**A computational survey of maximum atomic spin moment and density of states near the Fermi level in films with (100) faces**

The table below summarises the maximum atomic spin moment and density of states near the Fermi level of 11 films with (100) faces. All values were obtained from LDA calculations performed in CP2K. Structural relaxation was carried out beforehand at the PBEsol level.

| crystal | crystal structure | film | max. spin moment of an atom (μB) | DOS within 0.2 eV of the Fermi level (states/eV per atom) |
|---|---|---|---|---|
| FeCo(100) | Cmmm | 7.0 Å | 3.067 | 1.09 |
| CaCo2P2(100) | I4/mmm | 3.8 Å | 0.000 | 0.92 |
| MnAlGe(100) | P4/nmm | 3.9 Å | 3.396 | 0.89 |
| AlFe2B2(100) | Cmmm | 5.8 Å | 1.675 | 0.82 |
| MnP(100) | Pnma | 10.3 Å | 2.497 | 0.73 |
| MnFeGe2(100) | P2_1 | 4.6 Å | 3.030 | 0.72 |
| MgMnGe(100) | P4/nmm | 3.8 Å | 3.370 | 0.71 |
| Cr2SbAs(100) | Pmn2_1 | 7.3 Å | 3.489 | 0.70 |
| CaMn2Ge2(100) | I4/mmm | 7.9 Å | 3.302 | 0.68 |
| VAl3(100) | I4/mmm | 7.5 Å | 1.065 | 0.68 |
| VO2(100) | rutile | 4.5 Å | 1.130 | 0.40 |

The density of states near the Fermi level is highest for FeCo(100), at 1.09 states/eV per atom, and lowest for VO2(100), at 0.40 states/eV per atom. For the crystals listed, knowledge of the density of states near the Fermi level gives little indication of the maximum atomic spin moment.